The following density of states near the Fermi level and volume per atom of 8 crystals that contain indium were calculated with VASP at the RPBE level. The formula alone fixes the mean atomic mass, so this column is not a computed result.

```
crystal	structure	DOS within 0.2 eV of the Fermi level (states/eV per atom)	volume per atom (Å³)	mean atomic mass (u)
GaInSe2	P4/mmm	0.446	24.7	85.62
GaInSbP	P3m1	0.155	29.3	84.32
InCu	CsCl type	0.416	18.7	89.18
La3In	Cu3Au type	1.533	34.1	132.89
GaInTe2	P4/mmm	0.493	29.8	109.94
Co3InN	Pm-3m	0.556	11.7	61.13
Al3In	I4/mmm	0.466	19.7	48.94
In2CN	R-3m	0.450	13.9	63.91
```

Among these crystals, the largest volume per atom belongs to La3In and the smallest volume per atom to Co3InN. In general, the mean atomic mass is higher where the volume per atom is larger. GaInSbP and InCu go against this tendency: GaInSbP has the larger volume per atom (29.3 Å³ against 18.7 Å³), yet its mean atomic mass is lower (84.32 u against 89.18 u). The comparison of Al3In with In2CN gives one more exception. Although Al3In has the larger volume per atom of the two, 19.7 Å³ against 13.9 Å³, its mean atomic mass of 48.94 u is lower than the 63.91 u found for In2CN. The 3 crystals that contain gallium have a mean volume per atom of 27.9 Å³, the others one of 19.6 Å³.